Crystals of space group P4/mmm that contain oxygen: mean nearest-neighbour distance and band gap

For 7 crystals of space group P4/mmm that contain oxygen, the mean nearest-neighbour distance and band gap given here were computed with LDA, using SIESTA 5.4.2.

```
crystal     mean nearest-neighbour distance (Å)  band gap (eV)
NbFeSn2O6                                  2.05          0.000
CaPdO2                                     2.11          0.000
ZrSn3O6                                    2.19          1.742
BaTi2PbO6                                  2.11          1.825
ZrHf2Pb3O9                                 2.21          2.372
BaZr2PbO6                                  2.24          3.278
BaHf2PbO6                                  2.21          3.440
```

In the sequence BaTi2PbO6 1.825 eV, BaZr2PbO6 3.278 eV, BaHf2PbO6 3.440 eV, only one element changes, descending its group, and the band gap goes up each time. As a rule, though with exceptions, a crystal whose mean nearest-neighbour distance is larger also has a larger band gap. Compare ZrSn3O6 with BaTi2PbO6. The former has the larger mean nearest-neighbour distance, 2.19 Å against 2.11 Å, but its band gap is smaller, 1.742 eV against 1.825 eV. Averaged over the 4 crystals that contain lead, the band gap is 2.729 eV, against 0.581 eV for the rest.